Listed below are 9 crystals of space group P-6m2 together with their density of states near the Fermi level, density, lattice parameter a and maximum zone-centre phonon frequency without LO shift. These quantities were computed with PBE+D3(BJ), and the calculations were run in VASP.

```
crystal    DOS within 0.2 eV of the Fermi level (states/eV per atom)  density (g/cm³)  a (Å)  max. phonon at Γ, no LO shift (cm⁻¹)
Al2B2As3P                                                        0.4             4.04  3.381                                 818.9
LiGaSe2                                                          0.5             4.06  3.716                                 358.9
Al2B2Sb3P                                                        0.4             4.85  3.487                                 935.7
NbMoS4                                                           0.4             4.89  3.223                                 445.6
TaSnS4                                                           0.5             5.83  3.432                                 382.2
TaMoS4                                                           0.4             6.22  3.227                                 447.7
ScNbTe4                                                          1.0             6.66  3.652                                 240.8
LuNbSe4                                                          1.1             6.94  3.528                                 265.4
PtSeS                                                            0.6             9.06  3.484                                 292.6
```

The table shows a tendency for the maximum zone-centre phonon frequency without LO shift to decrease as the density of states near the Fermi level increases, such that crystals with a higher density of states near the Fermi level mostly have a lower maximum zone-centre phonon frequency without LO shift. One deviation concerns LuNbSe4 and ScNbTe4. The density of states near the Fermi level is higher for LuNbSe4, at 1.1 states/eV per atom against 1.0 states/eV per atom, but the maximum zone-centre phonon frequency without LO shift of LuNbSe4, 265.4 cm⁻¹, is higher than that of ScNbTe4, 240.8 cm⁻¹. Among the crystals in the table, Al2B2Sb3P has the highest maximum zone-centre phonon frequency without LO shift, at 935.7 cm⁻¹, and ScNbTe4 has the lowest maximum zone-centre phonon frequency without LO shift, at 240.8 cm⁻¹.